# Crystals of space group R-3m: calculated density, transverse speed of sound and Grüneisen parameter

Calculated density, transverse speed of sound and Grüneisen parameter of 7 crystals of space group R-3m are collected in the table. All values were obtained with PET-OMAD-S in UPET.

```
crystal  density (g/cm³)  transverse speed of sound (km/s)  Grüneisen parameter at 300 K
NaScSe2              4.2                               2.6                          1.37
ZrAl2B6              4.2                               5.8                          1.49
ZrV2B6               5.6                               6.2                          1.35
NbV2B6               5.8                               5.9                          1.35
Zr2NbB6              6.5                               5.6                          1.72
TlSbTe2              7.5                               1.5                          1.97
YHf2B6               9.1                               4.6                          1.41
```

A higher transverse speed of sound is, in most cases, accompanied by a smaller Grüneisen parameter. ZrAl2B6 departs from this trend. Its transverse speed of sound is higher than that of NaScSe2 (5.8 km/s against 2.6 km/s), yet its Grüneisen parameter is larger (1.49 against 1.37). Of the crystals in the table, ZrV2B6 has the highest transverse speed of sound (6.2 km/s) and TlSbTe2 the lowest transverse speed of sound (1.5 km/s).